Calculated values of work function and density of states near the Fermi level are tabulated for 7 films with (010) faces. The method is PBEsol and the program GPAW 26.7.0 with local orbitals. The geometries used here come from relaxations with r2SCAN.

| crystal | crystal structure | film | work function (eV) | DOS within 0.2 eV of the Fermi level (states/eV per atom) |
|---|---|---|---|---|
| MoAsP(010) | Cmc2_1 | 5.7 Å | 4.862 | 0.74 |
| TaNb3O8(010) | Cmmm | 3.5 Å | 5.589 | 0.67 |
| TiPtGe2(010) | Pmc2_1 | 6.4 Å | 4.886 | 0.65 |
| MoSiGe(010) | Fdd2 | 11.0 Å | 4.456 | 0.63 |
| TiGe2(010) | Fddd | 6.4 Å | 4.655 | 0.50 |
| WMoSi3Ge(010) | Amm2 | 9.1 Å | 4.396 | 0.50 |
| W2MoSi4Ge2(010) | C2/m | 9.1 Å | 4.491 | 0.49 |

The extremes of density of states near the Fermi level are MoAsP(010) with 0.74 states/eV per atom and W2MoSi4Ge2(010) with 0.49 states/eV per atom. On the whole, the density of states near the Fermi level is higher where the work function is larger. Compare TiGe2(010) with MoSiGe(010): the work function is 4.655 eV and 4.456 eV respectively, so TiGe2(010) has the larger work function, yet its density of states near the Fermi level is lower (0.50 states/eV per atom against 0.63 states/eV per atom). The 3 crystals that contain silicon have a mean density of states near the Fermi level of 0.54 states/eV per atom. The others average 0.64 states/eV per atom.